**Calculated mean nearest-neighbour distance, formation energy and band gap for crystals that contain chlorine**

Below are the mean nearest-neighbour distance, formation energy and band gap of 13 crystals that contain chlorine. The calculations used r2SCAN as implemented in VASP.

```
crystal,structure,mean nearest-neighbour distance (Å),formation energy (eV/atom),band gap (eV)
SnPbBi2Cl2O4,Amm2,2.4609,-1.42,1.86
K2SnCl6,P4/mnc,2.6310,-1.71,3.26
Ba2PCl,R-3m,3.2336,-1.96,1.44
Li6VBr2Cl6,Fm-3m,2.5546,-1.93,2.59
KAuCl4,P2_1/c,2.4476,-1.11,1.63
Rb2KAsClF5,I4mm,2.3064,-2.55,4.86
K5Br2Cl3,C2/m,3.1768,-2.16,5.27
Sc2PCl,Fmmm,2.6194,-1.32,0.00
Cs2NaLaBr4Cl2,I4/mmm,3.0433,-2.32,4.75
TlClO4,F-43m,1.7358,-0.30,5.31
LuYCl6,Fm-3m,2.5866,-2.51,4.64
CaFeClO2,C2/m,2.1655,-2.32,0.82
Li2BrCl,Imma,2.6159,-1.95,6.22
```

The mean nearest-neighbour distance does not follow the formation energy in any clear way here. With a formation energy of -1.96 eV/atom for Ba2PCl and -1.93 eV/atom for Li6VBr2Cl6, the two are close, yet their mean nearest-neighbour distances differ: 3.2336 Å against 2.5546 Å. The mean nearest-neighbour distance is largest for Ba2PCl, at 3.2336 Å, and smallest for TlClO4, at 1.7358 Å.